Computed maximum gap near the Fermi level and outward shift of the neighbours of some point defects in crystals that contain silicon

The table below lists the maximum gap near the Fermi level and outward shift of the neighbours of 10 point defects in crystals that contain silicon, as calculated with PBEsol in VASP.

| crystal | crystal structure | defect | max. gap near the Fermi level (eV) | mean outward shift of neighbours (Å) |
|---|---|---|---|---|
| SiO2 | P1 | O vacancy (site 1 of 8), cell of 23 atoms | 4.7 | -0.2 |
| ZrHfSi2O8 | I-4m2 | Zr-on-Si antisite (site 2 of 2), cell of 36 atoms | 4.6 | 0.2 |
| Si2GeN4 | Pm | Ge vacancy (site 2 of 2), cell of 27 atoms | 3.1 | 0.0 |
| SiGeO4 | P2_1/c | O vacancy (next to 1 Ge and 2 Si), cell of 35 atoms | 2.8 | 0.0 |
| Si3Ge2SnN8 | Pm | Si-on-Ge antisite (site 1 of 2), cell of 28 atoms | 2.6 | -0.1 |
| ZnSiO3 | C2/m | O vacancy (next to 3 Si and 1 Zn), cell of 29 atoms | 2.5 | -0.1 |
| SnSiO4 | Cmmm | Si-on-Sn antisite, +1.5% biaxial strain in the (001) plane, cell of 24 atoms | 1.8 | -0.2 |
| TiSi4C5 | Cm | C-on-Si antisite (site 4 of 4), cell of 30 atoms | 1.2 | -0.2 |
| SiC | P6_3mc | Si vacancy (site 2 of 2), cell of 31 atoms | 0.7 | 0.3 |
| VCoNiSi3 | R3m | Co-on-Si antisite (next to 3 Co and 1 Ni), cell of 24 atoms | 0.2 | 0.0 |

Looking down the column for maximum gap near the Fermi level, we find the largest value for the O vacancy in SiO2 (4.7 eV) and the smallest for the Co-on-Si antisite in VCoNiSi3 (0.2 eV). In this table, outward shift of the neighbours and maximum gap near the Fermi level show no clear relation to each other. The 5 crystals that contain oxygen have a mean maximum gap near the Fermi level of 3.3 eV, the others one of 1.6 eV.